## Calculated maximum shift of a host atom, outward shift of the neighbours and defect formation energy for bismuth vacancies

Below are 6 bismuth vacancies. For each, maximum shift of a host atom, outward shift of the neighbours and defect formation energy were computed with PBE in Quantum ESPRESSO 7.5.

```
crystal    crystal structure                        defect  max. shift of a host atom (Å)  mean outward shift of neighbours (Å)  defect formation energy (eV)
NaBi                  P4/mmm  Bi vacancy, cell of 31 atoms                          0.078                                -0.016                         0.745
CuBiSeO               P4/nmm  Bi vacancy, cell of 31 atoms                          0.182                                 0.181                         0.958
Li5Bi                    R32  Bi vacancy, cell of 23 atoms                          0.062                                -0.015                         2.480
BiFeO3                   R3c  Bi vacancy, cell of 29 atoms                          0.370                                 0.251                         3.570
La4BiSb                 I4mm  Bi vacancy, cell of 29 atoms                          0.057                                -0.004                         3.734
LuBi2ClO4             P4/mmm  Bi vacancy, cell of 31 atoms                          0.287                                 0.275                         6.601
```

The Bi vacancy in LuBi2ClO4 has the largest outward shift of the neighbours in the table, 0.275 Å. The Bi vacancy in NaBi has the smallest outward shift of the neighbours, -0.016 Å. Sort the rows by defect formation energy, and the outward shift of the neighbours mostly rises along with it. Compare the Bi vacancy in Li5Bi with the Bi vacancy in CuBiSeO. The defect formation energy is 2.480 eV for the Bi vacancy in Li5Bi and 0.958 eV for the Bi vacancy in CuBiSeO. The outward shift of the neighbours is -0.015 Å and 0.181 Å. So the Bi vacancy in Li5Bi has the higher defect formation energy and yet the smaller outward shift of the neighbours. The 3 crystals that contain oxygen have a mean outward shift of the neighbours of 0.236 Å. The others average -0.012 Å. Defects are treated as neutral. Atoms are exchanged with the pure elements, and the energies refer to that.